## Crystals that contain oxygen: density, maximum zone-centre phonon frequency without LO shift, bulk modulus and Young's modulus

Below, 9 crystals that contain oxygen are listed together with their density, maximum zone-centre phonon frequency without LO shift, bulk modulus and Young's modulus. All values were computed in VASP with LDA.

| crystal | density (g/cm³) | max. phonon at Γ, no LO shift (cm⁻¹) | bulk modulus (GPa) | Young's modulus (GPa) |
|---|---|---|---|---|
| SrCaO2 (R-3m) | 4.5 | 462 | 114.6 | 179.21 |
| CdO (P4_2/mnm) | 6.5 | 505 | 99.6 | 36.13 |
| MgZnO2 (P-4m2) | 4.4 | 560 | 145.2 | 119.16 |
| NbWO4 (Cmmm) | 8.5 | 726 | 296.1 | 331.84 |
| VWO4 (Cmmm) | 8.2 | 746 | 298.5 | 358.46 |
| SrZr2PbO6 (Pmm2) | 6.8 | 762 | 147.3 | 166.13 |
| Zr3HfO8 (C222) | 5.8 | 808 | 197.2 | 111.16 |
| BaSrZr2O6 (Fm-3m) | 5.9 | 844 | 175.8 | 257.77 |
| Li2SO3 (Cc) | 2.6 | 984 | 63.1 | 84.14 |

No crystal in the table exceeds the Young's modulus of VWO4 (358.46 GPa), and none falls below that of CdO (36.13 GPa). Bulk modulus and Young's modulus are positively correlated in this set: crystals whose bulk modulus is higher mostly have a higher Young's modulus. Zr3HfO8 and SrCaO2 run counter to this tendency. With 197.2 GPa, Zr3HfO8 has a higher bulk modulus than SrCaO2 with 114.6 GPa, but a lower Young's modulus: 111.16 GPa compared with 179.21 GPa.